This data set lists the maximum atomic spin moment and volume per atom of 20 crystals that contain cobalt. All values were calculated with PBE in VASP.

| crystal | max. spin moment of an atom (μB) | volume per atom (Å³) |
|---|---|---|
| Ta2CoC2 (P4/mnc) | 0.0 | 10.6 |
| FeCoSi (P-3m1) | 2.7 | 10.9 |
| Co2Ir2C (P4/mmm) | 1.6 | 11.9 |
| ScGa4Co8Ni3 (R-3m) | 1.2 | 11.9 |
| YCo4B (P6/mmm) | 1.7 | 12.3 |
| TiVMnCo (P4mm) | 0.8 | 12.5 |
| Nb4Co4Si7 (I4/mmm) | 0.0 | 13.2 |
| Zr3CrCo8 (R3m) | 3.0 | 13.3 |
| YGa6Co4Ni2 (Immm) | 0.1 | 13.7 |
| CoOsSi4 (Cmce) | 0.0 | 13.8 |
| Lu5Mn6Co13 (R-3m) | 1.5 | 13.8 |
| Tl2CoPd5B2 (P4/mbm) | 1.9 | 15.1 |
| HfCo2P12 (C2/c) | 0.0 | 15.4 |
| Zr9Co2P4 (P4/mbm) | 0.0 | 17.8 |
| Sc7Hf4Co4 (Fm-3m) | 1.1 | 19.0 |
| Y3CoSi3 (C2/m) | 0.0 | 19.7 |
| Lu3Co3Bi4 (I-43d) | 0.6 | 22.3 |
| Y3MnCo (Pnnm) | 2.6 | 23.4 |
| KCoS2 (C2/c) | 1.1 | 23.8 |
| Sr11Co2Si10 (C2/m) | 0.0 | 26.5 |

Across these entries, volume per atom does not follow maximum atomic spin moment in any obvious way. Calculations of this kind cannot tell whether every crystal listed here can be made. Some are known only as theoretical structures.